**Crystals that contain tellurium: formation energy and density**

For 10 crystals that contain tellurium I have put together the formation energy and density below. None of these numbers are measured. They come from LDA calculations run in SIESTA 5.4.2.

| crystal | formation energy (eV/atom) | density (g/cm³) |
|---|---|---|
| Bi2SbTe3 (P-3m1) | -0.054 | 8.110 |
| GeSnBi2Te5 (R3m) | -0.185 | 7.254 |
| Nb2Bi2TeSe7 (Pm) | -0.476 | 6.821 |
| SnSb2Te4 (R-3m) | -0.177 | 6.592 |
| Sb4Te3S3 (R3m) | -0.278 | 5.943 |
| Zn6Te5Se (P31m) | -0.287 | 5.716 |
| Nb2TeS3 (Imm2) | -1.122 | 5.516 |
| NaLi2Te3 (P-62m) | -0.706 | 4.410 |
| Na5LiTe6 (P-62m) | -0.701 | 4.200 |
| Al2TeSe (R3m) | -0.509 | 4.046 |

As a rough guide, the crystals whose formation energy is higher are mostly also the ones whose density is higher. Compare Al2TeSe with Nb2TeS3: the formation energy is -0.509 eV/atom for Al2TeSe and -1.122 eV/atom for Nb2TeS3, so Al2TeSe has the higher formation energy. Even so, its density of 4.046 g/cm³ is lower than the 5.516 g/cm³ of Nb2TeS3. Among the 3 crystals that contain antimony, the formation energy averages -0.170 eV/atom, while the other crystals average -0.569 eV/atom. The formation energy ranges from -1.122 eV/atom for Nb2TeS3 up to -0.054 eV/atom for Bi2SbTe3.